# Computed maximum shift of a host atom and defect formation energy: point defects in crystals that contain niobium

In this example we computed the maximum shift of a host atom and defect formation energy of 8 point defects in crystals that contain niobium. Every calculation used PET-OMAD-S and was run in UPET 0.3.1.

```
crystal   crystal structure                                               defect  max. shift of a host atom (Å)  defect formation energy (eV)
TaNb2WC2               P3m1  C vacancy (next to 3 Nb and 3 Ta), cell of 23 atoms                           0.04                         2.623
NbSiAs               P4/nmm                         Nb vacancy, cell of 23 atoms                           0.07                         3.725
Ta6Nb                   R-3                  Nb-on-Ta antisite, cell of 35 atoms                           0.02                        -0.001
NbPt2Si3             Pmc2_1                    Nb interstitial, cell of 25 atoms                           1.57                         2.724
TaNbN2                 Pmm2    Nb-on-Ta antisite (site 1 of 2), cell of 24 atoms                           0.02                         0.016
Nb3CN2                P-6m2                          N vacancy, cell of 23 atoms                           0.03                         3.705
Ta3NbC4                Cmmm           Ta vacancy (site 1 of 2), cell of 31 atoms                           0.08                         4.328
Nb5W2                I4/mmm           Nb vacancy (site 2 of 3), cell of 34 atoms                           0.06                         3.455
```

The maximum shift of a host atom and the defect formation energy tended to move together. Crystals whose maximum shift of a host atom was larger mostly had a defect formation energy that was higher. The trend breaks for the Nb interstitial in NbPt2Si3 and the Nb vacancy in NbSiAs. Although the maximum shift of a host atom of the Nb interstitial in NbPt2Si3 is larger (1.57 Å, compared with 0.07 Å for the Nb vacancy in NbSiAs), the defect formation energy of the Nb interstitial in NbPt2Si3 is lower (2.724 eV, compared with 3.725 eV). The defects we considered were neutral. Their energies referred to atoms exchanged with the pure elements.